# Computed volume per atom and density, crystals of the NiAs type

The volume per atom and density shown here were calculated for 15 crystals of the NiAs type with SIESTA at the LDA level. The mean atomic mass is not a calculated result. It follows from the chemical formula.

| crystal | mean atomic mass (u) | volume per atom (Å³) | density (g/cm³) |
|---|---|---|---|
| TiN | 30.94 | 9.167 | 5.604 |
| CrP | 41.48 | 11.717 | 5.879 |
| InN | 64.41 | 12.839 | 8.331 |
| OsSi | 109.16 | 14.271 | 12.701 |
| NiSe | 68.83 | 14.414 | 7.930 |
| CrAs | 63.46 | 15.003 | 7.024 |
| TiSe | 63.42 | 16.479 | 6.390 |
| NbAs | 83.91 | 17.241 | 8.082 |
| CuSn | 91.13 | 17.711 | 8.544 |
| HfSi | 103.29 | 18.964 | 9.044 |
| ZrSe | 85.10 | 19.181 | 7.367 |
| HgS | 116.33 | 20.317 | 9.508 |
| GaSe | 74.35 | 20.433 | 6.042 |
| AlSb | 74.37 | 22.895 | 5.394 |
| PbTe | 167.40 | 33.484 | 8.302 |

Crystals with higher densities mostly have higher mean atomic masses as well. The trend does not always hold. InN has a higher density than ZrSe (8.331 g/cm³ against 7.367 g/cm³), yet its mean atomic mass is lower: 64.41 u compared with 85.10 u. Volume per atom explains why ZrSe is less dense than InN despite its heavier atoms: 19.181 Å³ for ZrSe against 12.839 Å³ for InN. Density equals mean atomic mass over volume per atom, so the volume difference decides the comparison. At 12.701 g/cm³, the density of OsSi is the highest in the table. At 5.394 g/cm³, that of AlSb is the lowest. For InN the density is 8.331 g/cm³, for PbTe it is 8.302 g/cm³, almost the same. The mean atomic mass, by contrast, is 64.41 u for InN and 167.40 u for PbTe.